Table of formation energy and density of states near the Fermi level for crystals that contain germanium

This table gives calculated formation energy and density of states near the Fermi level for 8 crystals that contain germanium. The calculations used PBEsol and were run in Quantum ESPRESSO 7.5. As a quantity determined by the formula, the mean atomic mass is not among the calculated results.

| crystal | structure | mean atomic mass (u) | formation energy (eV/atom) | DOS within 0.2 eV of the Fermi level (states/eV per atom) |
|---|---|---|---|---|
| CaGeBP | P4/nmm | 38.62 | -0.283 | 0.3 |
| SiGe2C | Pmn2_1 | 46.34 | 0.216 | 0.2 |
| ZrSi3Ge3C | Pmm2 | 50.67 | 0.084 | 0.2 |
| ZrSi3Ge4 | Pmm2 | 58.25 | 0.214 | 0.2 |
| NiGe | P2_13 | 65.66 | -0.225 | 0.4 |
| Si3Ge3Sn4 | R3m | 77.70 | 0.126 | 0.1 |
| NiPdGe | P6_3/mmc | 79.25 | -0.268 | 0.6 |
| Hf3Ge2 | P4/mbm | 136.15 | -0.775 | 0.7 |

As a rule, though with some exceptions, the formation energy is lower for crystals whose density of states near the Fermi level is higher. Compared with Si3Ge3Sn4, SiGe2C has a higher density of states near the Fermi level (0.2 states/eV per atom versus 0.1 states/eV per atom) but a higher formation energy (0.216 eV/atom versus 0.126 eV/atom), contrary to the general pattern. At 0.7 states/eV per atom, Hf3Ge2 has the highest density of states near the Fermi level in the table, and Si3Ge3Sn4, at 0.1 states/eV per atom, has the lowest. Separating the 4 crystals that contain silicon from the rest gives mean density of states near the Fermi level values of 0.2 states/eV per atom and 0.5 states/eV per atom respectively.